The following table gathers calculated mean nearest-neighbour distance, formation energy and Fermi velocity for 6 crystals that contain silicon. The calculations were performed in VASP 6.6.1 at the PBEsol level. The mean atomic mass is not a result of the calculations but follows directly from the chemical formula.

| crystal | structure | mean nearest-neighbour distance (Å) | formation energy (eV/atom) | mean Fermi velocity (×10⁵ m/s) | mean atomic mass (u) |
|---|---|---|---|---|---|
| TaSiGe2 | P-4m2 | 2.44 | 0.705 | 3.40 | 89 |
| NbWSiC | Pmm2 | 2.30 | -0.107 | 4.04 | 79 |
| TiMoSi2 | R-3m | 2.49 | -0.184 | 3.49 | 50 |
| Ta2SiGe | Pmmm | 2.60 | -0.200 | 7.89 | 116 |
| MgCo2Si | Heusler | 2.44 | -0.363 | 2.75 | 43 |
| LaAlSi | P-6m2 | 2.72 | -0.692 | 4.14 | 65 |

The mean nearest-neighbour distance is largest for LaAlSi, with 2.72 Å, and smallest for NbWSiC, with 2.30 Å. On the whole, crystals with a higher formation energy have a smaller mean nearest-neighbour distance, though the tendency is not without exceptions. Compare TiMoSi2 with MgCo2Si: the formation energy is higher for TiMoSi2 (-0.184 eV/atom, against -0.363 eV/atom), whereas the mean nearest-neighbour distance is larger (2.49 Å, against 2.44 Å).